# Crystals of four elements: density and density of states near the Fermi level

For 17 crystals of four elements, the density and density of states near the Fermi level below were computed with PBE+D3(BJ) using GPAW.

| crystal | structure | density (g/cm³) | DOS within 0.2 eV of the Fermi level (states/eV per atom) |
|---|---|---|---|
| LuIn2Bi2As | P-6m2 | 6.9 | 0.061 |
| TaBiSe2O2 | P3m1 | 8.6 | 0.756 |
| ZrMoPBr | Pmm2 | 6.7 | 0.492 |
| SiGeP2Cl2 | Pmm2 | 2.7 | 0.387 |
| TiTaSe2S2 | C2/m | 6.3 | 0.423 |
| AlB3AsN3 | P3m1 | 4.2 | 0.107 |
| VInSe2O2 | P-6m2 | 6.2 | 0.440 |
| ZrTiBr3Cl3 | P31m | 3.7 | 0.535 |
| LiHgB2C2 | P-3m1 | 6.8 | 0.234 |
| VWAs2Cl2 | P-6m2 | 7.3 | 0.611 |
| TiMoTe2Se2 | P-6m2 | 6.9 | 0.516 |
| Nb2Te2SeS | P3m1 | 6.7 | 1.052 |
| GaAuSeS | R3m | 6.6 | 0.174 |
| GaSbTe2Se | R3m | 6.5 | 0.179 |
| BiSbAs2I2 | P-6m2 | 6.1 | 0.998 |
| HfReSeS3 | P3m1 | 7.5 | 0.473 |
| AlIn3Bi2Sb2 | Fmm2 | 7.8 | 0.282 |

The density of states near the Fermi level does not follow the density in any clear way here. Mean density: 4.6 g/cm³ for the 3 crystals that contain chlorine, 6.7 g/cm³ for the rest.